**Calculated formation energy, lattice parameter a and density of crystals of space group P3m1 that contain carbon**

The table lists the formation energy, lattice parameter a and density of 11 crystals of space group P3m1 that contain carbon. All values were calculated with LDA in GPAW.

| crystal | formation energy (eV/atom) | a (Å) | density (g/cm³) |
|---|---|---|---|
| HfWC | -0.463 | 3.07 | 15.3 |
| NbW2C2N | -0.634 | 2.89 | 13.5 |
| WMoC | -0.104 | 3.01 | 13.4 |
| HfMoC | -0.474 | 3.09 | 11.7 |
| HfC | 0.397 | 3.13 | 11.7 |
| NbVCN | -0.965 | 2.90 | 7.5 |
| WMoSi2C4 | 0.292 | 3.07 | 7.1 |
| Ti2Cr2SiC3 | -0.448 | 2.93 | 5.5 |
| Ge11C | 0.242 | 3.87 | 5.5 |
| Si4Ge3Sn2C3 | 0.403 | 3.33 | 5.0 |
| Zr2Si4Ge3C3 | 0.112 | 3.31 | 4.8 |

Ge11C has the largest lattice parameter a in the table, 3.87 Å. NbW2C2N has the smallest, 2.89 Å. Crystals with a larger lattice parameter a mostly have a higher formation energy as well. HfMoC and WMoC go against this trend. HfMoC has the larger lattice parameter a of the two, 3.09 Å against 3.01 Å. Yet its formation energy is lower: -0.474 eV/atom against -0.104 eV/atom. HfMoC and WMoSi2C4 have nearly the same lattice parameter a, 3.09 Å and 3.07 Å. Their formation energy differs clearly: -0.474 eV/atom against 0.292 eV/atom. Among these crystals, 3 contain germanium. Their mean lattice parameter a is 3.50 Å. For the rest it is 3.01 Å.